This page collects 12 crystals of space group P6_3/mmc that contain chlorine together with their volume per atom and density, which we calculated with PET-OMat-S using UPET. Note on the columns: the mean atomic mass follows from the formula alone and does not depend on the calculations.

| crystal | volume per atom (Å³) | mean atomic mass (u) | density (g/cm³) |
|---|---|---|---|
| CsNiCl3 | 27.7 | 59.59 | 3.567 |
| RbVCl3 | 27.7 | 48.55 | 2.906 |
| NaCl | 28.0 | 29.22 | 1.734 |
| CsInCl3 | 35.0 | 70.82 | 3.364 |
| CsTiCl3 | 28.9 | 57.43 | 3.301 |
| RbFeCl3 | 26.8 | 49.53 | 3.074 |
| AuCl | 32.1 | 116.21 | 6.016 |
| MgCl2 | 26.5 | 31.74 | 1.988 |
| CsPdCl3 | 30.1 | 69.14 | 3.819 |
| CsZrCl3 | 30.9 | 66.10 | 3.556 |
| MgHCl | 20.2 | 20.25 | 1.669 |
| CsScCl3 | 30.9 | 56.84 | 3.055 |

As a rule of thumb for this table, a higher density goes along with a higher mean atomic mass, though not in every case. CsNiCl3 and CsInCl3 break the pattern: CsNiCl3 has the higher density of the two (3.567 g/cm³ versus 3.364 g/cm³), and still its mean atomic mass (59.59 u) is lower than that of CsInCl3 (70.82 u). CsInCl3 ends up less dense than CsNiCl3 even though its atoms are heavier. The explanation lies in the volume per atom, 35.0 Å³ for CsInCl3 against 27.7 Å³ for CsNiCl3, because density is the mean atomic mass divided by that volume. Looking at the density, the values span from 1.669 g/cm³ for MgHCl to 6.016 g/cm³ for AuCl.